Computed distance to the site's neighbours, density of states near the Fermi level and change in volume per atom for point defects in crystals that contain gold

For 7 point defects in crystals that contain gold, I ran r2SCAN+SOC calculations in the unnamed plane-wave code and collected the distance to the site's neighbours, density of states near the Fermi level and change in volume per atom in the table below.

| crystal | crystal structure | defect | mean distance to neighbours (Å) | DOS within 0.4 eV of the Fermi level (states/eV per atom) | change in volume (%) |
|---|---|---|---|---|---|
| CuAu | P4/mmm | 6.25% Ag | 2.75 | 0.270 | -0.13 |
| Cu3Au | Cu3Au type | Zn-doped, cell of 32 atoms | 2.59 | 0.295 | -0.87 |
| AuSn | NiAs type | Na-doped, cell of 32 atoms | 2.96 | 0.320 | -0.43 |
| Au | fcc | Hf-doped, cell of 27 atoms | 2.89 | 0.354 | 0.69 |
| Au5Sn | R32 | Rh-doped, cell of 24 atoms | 2.88 | 0.373 | -2.13 |
| Nb3Au2 | I4/mmm | Cu-doped, cell of 25 atoms | 2.99 | 0.619 | -1.10 |
| Ti3Au | Pm-3n | 25% Ni | 2.77 | 1.061 | -2.21 |

The density of states near the Fermi level and the change in volume per atom tend to move in opposite directions in this table. Hf-doped Au and Zn-doped Cu3Au go against this: the density of states near the Fermi level of Hf-doped Au is higher (0.354 states/eV per atom against 0.295 states/eV per atom), yet its change in volume per atom is larger (0.69 % against -0.87 %).